Crystals that contain hydrogen: maximum atomic spin moments

Listed here are 7 crystals that contain hydrogen with their maximum atomic spin moments, as calculated with PBE in GPAW 26.7.0. Before these calculations I relaxed the crystal structures with a different method, PBEsol. The mean atomic mass in the table is not a result of the calculations. It follows directly from the formula.

```
crystal                    mean atomic mass (u)  max. spin moment of an atom (μB)
CeLu2H9 (P-3m1)                            41.6                              0.69
TiHClO (Pmm2)                              25.1                              0.72
CeY2H9 (P-3m1)                             27.3                              0.73
LiVH4 (I4_1md)                             10.3                              1.70
AlFe3H (Pm-3m)                             39.1                              2.07
CsMoH3 (cubic perovskite)                  46.4                              2.67
NaMnH3 (cubic perovskite)                  16.2                              3.68
```

The largest maximum atomic spin moment in the table belongs to NaMnH3 (3.68 μB), the smallest to CeLu2H9 (0.69 μB). Knowing the maximum atomic spin moment of a crystal in this table tells little about its mean atomic mass.